The table collects calculated volume per atom, band gap and lattice parameter c for 6 crystals of space group R-3c. The method was revPBE, and the program SIESTA.

| crystal | volume per atom (Å³) | band gap (eV) | c (Å) |
|---|---|---|---|
| ScF3 | 17.132 | 5.9 | 14.1774 |
| LiTaO3 | 11.123 | 3.1 | 13.7850 |
| LiNbO3 | 11.154 | 2.3 | 13.7957 |
| Ga2O3 | 10.405 | 2.1 | 13.7276 |
| In2O3 | 13.774 | 0.7 | 14.9235 |
| Ti2O3 | 10.711 | 0.0 | 14.0904 |

By and large, lattice parameter c and volume per atom rise together in this table, with a larger lattice parameter c usually meaning a larger volume per atom. Not every pair fits, however. For In2O3 and ScF3 the lattice parameter c is 14.9235 Å and 14.1774 Å, and the volume per atom is 13.774 Å³ and 17.132 Å³, so the larger lattice parameter c here goes with the smaller volume per atom. The largest volume per atom in the table belongs to ScF3, at 17.132 Å³, and the smallest to Ga2O3, at 10.405 Å³.